I computed the density of states near the Fermi level and work function of 9 films that contain titanium at the PW91 level with GPAW, and the table below summarizes the values. The crystal structures had been relaxed with PBE before these calculations.

| crystal | crystal structure | film | DOS within 0.2 eV of the Fermi level (states/eV per atom) | work function (eV) |
|---|---|---|---|---|
| ZrTiSi2(010) | Pmn2_1 | 20.3 Å | 0.49 | 2.7 |
| Ti3GeO2(10-10) | – | 10 Å, Ge at the surface | 0.52 | 4.4 |
| TiSi2(010) | Fddd | 8.3 Å | 0.53 | 4.5 |
| TiN(001) | rock salt | 8.5 Å | 0.54 | 2.9 |
| TiIrO4(010) | Cmmm | 6.5 Å | 0.65 | 6.3 |
| TiSi(010) | – | 13 Å, Ti at the surface | 0.67 | 3.6 |
| TiTaSi4(001) | – | 9 Å, Ta at the surface | 0.71 | 4.2 |
| TiH2(111) | fluorite | 12.8 Å | 0.72 | 4.2 |
| TiGe2(100) | Fddd | 6.3 Å | 0.91 | 4.1 |

I obtain the highest density of states near the Fermi level for TiGe2(100), with 0.91 states/eV per atom, and the lowest for ZrTiSi2(010), with 0.49 states/eV per atom. The work function and the density of states near the Fermi level do not appear to be related in any clear way here.